# Band gap on the k-point mesh and maximum atomic spin moment of crystals that contain fluorine

Below you'll find band gap on the k-point mesh and maximum atomic spin moment for 11 crystals that contain fluorine. These are calculated values. I used VASP with r2SCAN. I didn't relax the structures with the method used here. They had been relaxed with PBE+U beforehand. A gap below 0.1 eV counts as zero. The mean atomic mass follows from the formula alone. The calculations don't give it.

```
crystal      structure  gap on the k-point mesh (eV)  max. spin moment of an atom (μB)  mean atomic mass (u)
HfTlFeF7          Cmcm                           1.3                              3.73                 57.17
VTlOF4          P2_1/c                           2.7                              0.00                 49.62
Hf2FeAgF11        C2/m                           1.1                              3.74                 48.64
Rb3MnFe2F9      P4/mmm                           0.9                              4.63                 39.60
MnCu4F7          F-43m                           0.0                              4.43                 36.84
AlCoAgF6          P321                           1.9                              2.79                 34.20
NbVO2F3            P-1                           0.2                              1.85                 33.26
KNaCoF4         P4/mmm                           0.0                              2.71                 28.14
KV3F10          P6_3mc                           1.2                              1.86                 27.28
LiZnCrF6         P-31c                           3.2                              2.87                 26.48
Li3Mn2AgF12        P-3                           1.4                              2.86                 25.92
```

Of all these crystals, Rb3MnFe2F9 has the largest maximum atomic spin moment and VTlOF4 the smallest. The values are 4.63 μB and 0.00 μB. Maximum atomic spin moment and band gap on the k-point mesh don't seem related here. Neither one tells you much about the other. A similar maximum atomic spin moment doesn't mean a similar band gap on the k-point mesh. LiZnCrF6 has 2.87 μB and Li3Mn2AgF12 has 2.86 μB, yet their band gaps on the k-point mesh are 3.2 eV and 1.4 eV. I split the table. The 3 crystals that contain vanadium average 1.24 μB in maximum atomic spin moment. The remaining ones average 3.47 μB.